We calculated the density, volume per atom and minimum optical phonon frequency for 7 crystals of space group R3 with MACE-MPA-0 in MACE, and the results are listed below. The mean atomic mass is worked out from the formula, not from the calculations.

| crystal | mean atomic mass (u) | density (g/cm³) | volume per atom (Å³) | min. optical phonon at Γ (cm⁻¹) |
|---|---|---|---|---|
| TiAg2WS6 | 64 | 5.4 | 19.7 | 39.37 |
| KLiTa2O6 | 50 | 6.5 | 12.9 | 48.58 |
| Co4Si3Ge | 49 | 7.3 | 11.1 | 164.61 |
| BaSrScNbO6 | 46 | 5.4 | 14.1 | −50.18 |
| LuSc3O6 | 41 | 5.5 | 12.3 | 152.76 |
| ScAlIn2O6 | 40 | 5.7 | 11.7 | 134.80 |
| Li2TaVO6 | 34 | 5.5 | 10.4 | 135.06 |

Of all the crystals in the table, Co4Si3Ge has the highest minimum optical phonon frequency, 164.61 cm⁻¹, and BaSrScNbO6 has the lowest, −50.18 cm⁻¹. As a general tendency, the volume per atom is smaller where the minimum optical phonon frequency is higher. Here is one case that does not fit: the minimum optical phonon frequency is 39.37 cm⁻¹ for TiAg2WS6 and −50.18 cm⁻¹ for BaSrScNbO6, while the volume per atom is 19.7 Å³ for TiAg2WS6 and 14.1 Å³ for BaSrScNbO6, so TiAg2WS6 has the larger volume per atom of the two. If you spot a negative number among the phonon frequencies below, read it as an imaginary frequency. Imaginary frequencies mean the structure is not stable in the form shown.